The following table gathers 9 crystals that contain chlorine, together with their net spin moment per atom and band gap as calculated at the HSE06 level in the unnamed plane-wave code. The structures entering these calculations come from an earlier relaxation with PBE.

| crystal | net moment per atom (μB) | band gap (eV) |
|---|---|---|
| Mn2In2N3Cl3 (P-6m2) | 0.725 | 0.000 |
| Rb2MoCl6 (Fm-3m) | 0.222 | 0.000 |
| VNCl (Cmmm) | 0.191 | 0.000 |
| Mn2AsCl (P-6m2) | 0.000 | 1.522 |
| RbNiCl3 (P6_3/mmc) | 0.400 | 4.151 |
| CsNiCl3 (P6_3/mmc) | 0.400 | 4.235 |
| Na4Li2MnCl8 (I4/mmm) | 0.333 | 5.340 |
| Li6MnCl8 (Fm-3m) | 0.333 | 5.452 |
| Na2Li4MnCl8 (I4/mmm) | 0.333 | 5.561 |

Knowing the band gap of a crystal here tells you little about its net spin moment per atom, since the two show no clear connection. The net spin moment per atom ranges from 0.000 μB for Mn2AsCl up to 0.725 μB for Mn2In2N3Cl3.